Calculated density, volume per atom and transverse speed of sound for crystals of three elements

The following table covers 20 crystals of three elements and gives their density, volume per atom and transverse speed of sound as calculated with PBEsol in VASP 6.6.1.

```
crystal               density (g/cm³)  volume per atom (Å³)  transverse speed of sound (km/s)
TaVB4 (Pmma)                    9.024                  8.44                             5.035
Ta2Cd2O7 (Fd-3m)                8.266                 12.76                             3.246
SiSnC2 (P-4m2)                  5.505                 12.88                             4.711
Zr3TiO8 (C222)                  4.610                 13.49                             2.981
NbFeP (half-Heusler)            7.176                 13.86                             3.977
NbPtSi (Pnma)                  11.689                 14.97                             2.832
Nb3AlRu2 (P4/mmm)               8.827                 15.92                             2.905
BaCu2O2 (I4_1/amd)              6.038                 16.30                             1.889
Bi2TeO2 (I4/mmm)                9.646                 19.89                             1.993
Mg3AsP (P3m1)                   2.954                 20.10                             3.009
InBAs2 (R3m)                    5.602                 20.41                             2.439
MgGaIn2 (I-4m2)                 6.108                 22.00                             1.257
MgSiS3 (Cc)                     2.227                 22.16                             2.519
NaGaS2 (I-42d)                  2.903                 22.43                             1.960
Si5GeSn2 (P-42m)                3.960                 23.61                             3.404
NaCdP (P6_3mc)                  3.680                 25.03                             2.098
TlAgSe2 (I-42d)                 6.868                 28.42                             1.366
Sr2TeS (P4/mmm)                 4.380                 31.75                             2.458
Ca3AsI3 (Pm-3m)                 4.117                 33.18                             2.231
Cs4I3Br (Im-3m)                 4.651                 44.28                             1.322
```

- In general, where the transverse speed of sound is higher, the volume per atom is smaller.
- One exception is Si5GeSn2 compared with BaCu2O2. Its transverse speed of sound is higher (3.404 km/s against 1.889 km/s), while its volume per atom is larger (23.61 Å³ against 16.30 Å³).
- The transverse speed of sound ranges from 1.257 km/s for MgGaIn2 up to 5.035 km/s for TaVB4.